We calculated the mean nearest-neighbour distance and electron affinity of 10 sheets that contain tin with PBEsol. The calculations used VASP. The table gives the results.

| crystal | mean nearest-neighbour distance (Å) | electron affinity (eV) |
|---|---|---|
| SnPbBr4 | 2.984 | 4.268 |
| SnAsSe3 | 2.487 | 4.497 |
| HfSn3Se2S6 | 2.577 | 5.847 |
| ZnSnI4Br2 | 2.720 | 5.131 |
| NiSnBr4 | 2.608 | 5.363 |
| GeSn2S6 | 2.459 | 5.367 |
| CdSnSeS | 2.564 | 3.715 |
| Hf2SnO6 | 2.079 | 4.629 |
| GeSnPCl | 2.493 | 4.414 |
| Pt2SnSe6 | 2.519 | 4.428 |

For mean nearest-neighbour distance, SnPbBr4 stands at the top with 2.984 Å. Hf2SnO6 stands at the bottom with 2.079 Å. The mean nearest-neighbour distance does not follow the electron affinity in any clear way here.